### Crystals that contain rhenium, calculated Young's modulus, elastic constant C13 and mean nearest-neighbour distance

Listed: 11 crystals that contain rhenium, with their Young's modulus, elastic constant C13 and mean nearest-neighbour distance from MACE-MPA-0 calculations in MACE 0.3.16.

| crystal | structure | Young's modulus (GPa) | C13 (GPa) | mean nearest-neighbour distance (Å) |
|---|---|---|---|---|
| Re3P | I-42m | 274.30 | 289.37 | 2.40 |
| CoRe6Mo | P-6m2 | 261.73 | 226.49 | 2.70 |
| TaCoRe | P3m1 | 162.37 | 173.89 | 2.67 |
| FeNi5PdRe | P4/mmm | 236.41 | 158.20 | 2.56 |
| Cr3ReSi4 | R3 | 312.98 | 138.49 | 2.37 |
| VReB4 | P-6m2 | 395.48 | 108.51 | 1.91 |
| La2ReO5 | P4/n | 136.16 | 94.65 | 2.12 |
| Re2WMoO12 | P4mm | 228.55 | 86.09 | 1.86 |
| Na2ReMoO6 | R-3 | 114.75 | 83.09 | 2.03 |
| Re2MoO9 | P4/mmm | 283.08 | 34.47 | 1.90 |
| ReWS6 | P4/m | 66.69 | 33.84 | 2.28 |

Range of the mean nearest-neighbour distance: from 1.86 Å for Re2WMoO12 to 2.70 Å for CoRe6Mo. The elastic constant C13 tends to be higher where the mean nearest-neighbour distance is larger. Counterexample: ReWS6 and VReB4. Mean nearest-neighbour distance: 2.28 Å and 1.91 Å. Elastic constant C13: 33.84 GPa and 108.51 GPa. So ReWS6 has the larger mean nearest-neighbour distance and yet the lower elastic constant C13. Another exception follows from the values. Mean nearest-neighbour distance: TaCoRe 2.67 Å, Re3P 2.40 Å. Elastic constant C13: TaCoRe 173.89 GPa, Re3P 289.37 GPa. Thus TaCoRe has the larger mean nearest-neighbour distance of the two, while its elastic constant C13 is lower. Though Re3P and Cr3ReSi4 differ little in mean nearest-neighbour distance (2.40 Å against 2.37 Å), their elastic constants C13 differ clearly (289.37 GPa against 138.49 GPa).